Using MACE with MACE-MPA-0, we computed volume per atom, longitudinal speed of sound and Debye temperature for 10 crystals of space group Pm. The values follow.

| crystal | volume per atom (Å³) | longitudinal speed of sound (km/s) | elastic Debye temperature (K) |
|---|---|---|---|
| TiNbWN3 | 10.15 | 7.37 | 589.7 |
| Co2Ni2Si3Ge | 12.23 | 6.51 | 503.1 |
| CoNi3SiGe3 | 13.13 | 5.49 | 410.8 |
| Ti3IrSi4 | 14.28 | 5.87 | 421.7 |
| NbPt4MoSi6 | 15.02 | 5.33 | 383.8 |
| Pt5RuSiGe2 | 15.24 | 3.81 | 208.3 |
| NiPd2PtGe4 | 15.87 | 4.30 | 281.3 |
| NiAg2Sn | 17.33 | 3.07 | 165.7 |
| ZnCd2HgS4 | 24.80 | 3.78 | 206.0 |
| In4As3P | 28.87 | 4.14 | 234.0 |

In4As3P shows the largest volume per atom here (28.87 Å³), while TiNbWN3 shows the smallest (10.15 Å³). Broadly, a crystal with a higher Debye temperature has a smaller volume per atom.

One case against the tendency is In4As3P versus NiAg2Sn: Debye temperature 234.0 K against 165.7 K, but volume per atom 28.87 Å³ against 17.33 Å³, so the volume per atom of In4As3P is larger. Averaged over the 5 crystals that contain silicon, the volume per atom is 13.98 Å³. For the rest it is 19.40 Å³. Although Pt5RuSiGe2 and ZnCd2HgS4 nearly match in Debye temperature (208.3 K against 206.0 K), their volumes per atom are clearly apart, 15.24 Å³ against 24.80 Å³.